Below are mean nearest-neighbour distance and density of states near the Fermi level for 6 crystals that contain sulfur, as obtained from calculations with r2SCAN+D3(BJ)-ATM in the unnamed code.

```json
[
  {"crystal": "NbS (NiAs type)", "mean nearest-neighbour distance (Å)": 2.5162, "DOS within 0.2 eV of the Fermi level (states/eV per atom)": 0.64},
  {"crystal": "GaS (zinc blende)", "mean nearest-neighbour distance (Å)": 2.5119, "DOS within 0.2 eV of the Fermi level (states/eV per atom)": 0.79},
  {"crystal": "NbSnS4 (P2/m)", "mean nearest-neighbour distance (Å)": 2.4954, "DOS within 0.2 eV of the Fermi level (states/eV per atom)": 0.44},
  {"crystal": "NbWS4 (P-6m2)", "mean nearest-neighbour distance (Å)": 2.4385, "DOS within 0.2 eV of the Fermi level (states/eV per atom)": 0.42},
  {"crystal": "TaMoS4 (P-6m2)", "mean nearest-neighbour distance (Å)": 2.4351, "DOS within 0.2 eV of the Fermi level (states/eV per atom)": 0.37},
  {"crystal": "Nb2PdSe2S4 (C2/m)", "mean nearest-neighbour distance (Å)": 2.4273, "DOS within 0.2 eV of the Fermi level (states/eV per atom)": 0.16}
]
```

NbS has the largest mean nearest-neighbour distance, at 2.5162 Å. Nb2PdSe2S4 has the smallest, at 2.4273 Å. Crystals with a larger mean nearest-neighbour distance tend to have a higher density of states near the Fermi level as well. The tendency does not hold for NbS compared with GaS. With mean nearest-neighbour distance values of 2.5162 Å and 2.5119 Å, their densities of states near the Fermi level are 0.64 states/eV per atom and 0.79 states/eV per atom, so the density of states near the Fermi level of NbS is lower.